**Calculated effective electron mass and minimum direct gap of crystals that contain silicon**

For 14 crystals that contain silicon, we collect here the effective electron mass and minimum direct gap as calculated with revPBE using GPAW 26.7.0. The crystal structures had been relaxed beforehand with PBEsol. The mean atomic mass in the table requires no calculation, since it follows from the formula.

```json
[
  {"crystal": "Hf3Si3N8 (C2)", "mean atomic mass (u)": 52, "electron mass (mₑ)": 0.641, "minimum direct gap (eV)": 1.85},
  {"crystal": "SiSnC2 (P3m1)", "mean atomic mass (u)": 43, "electron mass (mₑ)": 0.407, "minimum direct gap (eV)": 2.43},
  {"crystal": "SiSn3O8 (Immm)", "mean atomic mass (u)": 43, "electron mass (mₑ)": 0.227, "minimum direct gap (eV)": 1.56},
  {"crystal": "TiSiSn2O8 (I-4m2)", "mean atomic mass (u)": 37, "electron mass (mₑ)": 0.428, "minimum direct gap (eV)": 2.08},
  {"crystal": "ZrSiC2 (P6_3mc)", "mean atomic mass (u)": 36, "electron mass (mₑ)": 0.656, "minimum direct gap (eV)": 0.51},
  {"crystal": "SnSiO4 (F-43m)", "mean atomic mass (u)": 35, "electron mass (mₑ)": 0.501, "minimum direct gap (eV)": 2.97},
  {"crystal": "HfSi4GeN8 (Pm)", "mean atomic mass (u)": 34, "electron mass (mₑ)": 0.582, "minimum direct gap (eV)": 3.00},
  {"crystal": "Zr3Si3N8 (C2)", "mean atomic mass (u)": 34, "electron mass (mₑ)": 0.671, "minimum direct gap (eV)": 1.63},
  {"crystal": "Si4GeSnN8 (Pm)", "mean atomic mass (u)": 30, "electron mass (mₑ)": 0.451, "minimum direct gap (eV)": 2.97},
  {"crystal": "SiGeO4 (F-43m)", "mean atomic mass (u)": 27, "electron mass (mₑ)": 0.522, "minimum direct gap (eV)": 4.33},
  {"crystal": "TiSiO4 (F-43m)", "mean atomic mass (u)": 23, "electron mass (mₑ)": 3.678, "minimum direct gap (eV)": 4.22},
  {"crystal": "SiO2 (P3_221)", "mean atomic mass (u)": 20, "electron mass (mₑ)": 0.726, "minimum direct gap (eV)": 6.32},
  {"crystal": "SiO2 (C2)", "mean atomic mass (u)": 20, "electron mass (mₑ)": 1.617, "minimum direct gap (eV)": 6.57},
  {"crystal": "SiCO4 (F-43m)", "mean atomic mass (u)": 17, "electron mass (mₑ)": 1.069, "minimum direct gap (eV)": 6.34}
]
```

The minimum direct gap and the mean atomic mass tend to run counter to each other, with a larger minimum direct gap generally accompanied by a lower mean atomic mass. Hf3Si3N8 does not fit this tendency: its minimum direct gap is larger than that of ZrSiC2 (1.85 eV against 0.51 eV), yet its mean atomic mass is higher (52 u against 36 u). At one end of the range sits SiO2 (C2), with a minimum direct gap of 6.57 eV. At the other end is ZrSiC2, with 0.51 eV. The mean minimum direct gap is 4.30 eV among the 8 crystals that contain oxygen and 2.06 eV among the rest.